# Crystals of space group Pmn2_1: density and lattice parameter c

For 7 crystals of space group Pmn2_1, the table reports the density and lattice parameter c. These are calculated values: VASP was used with rSCAN throughout.

```
crystal    density (g/cm³)   c (Å)
Li2AlFeO4              3.2  4.9333
Li2MnAlO4              3.2  4.8663
Li2AlGaO4              3.5  4.9359
Mg2TeSe                3.6  7.0993
GaAlN2                 4.8  5.0845
InAlN2                 5.6  5.2747
Hf2TiNbN4             10.6  5.2640
```

InAlN2 and Hf2TiNbN4 are a useful pair to compare. Their lattice parameter c is nearly equal, 5.2747 Å and 5.2640 Å, while the density differs clearly, 5.6 g/cm³ and 10.6 g/cm³. As a general tendency, the density is higher where the lattice parameter c is larger. Not every pair follows the trend. Mg2TeSe, whose lattice parameter c is larger than that of Hf2TiNbN4 (7.0993 Å versus 5.2640 Å), has a density of 3.6 g/cm³, which is lower than the 10.6 g/cm³ found for Hf2TiNbN4. Among the crystals, 3 contain nitrogen. Their mean density is 7.0 g/cm³, compared with 3.4 g/cm³ for the others.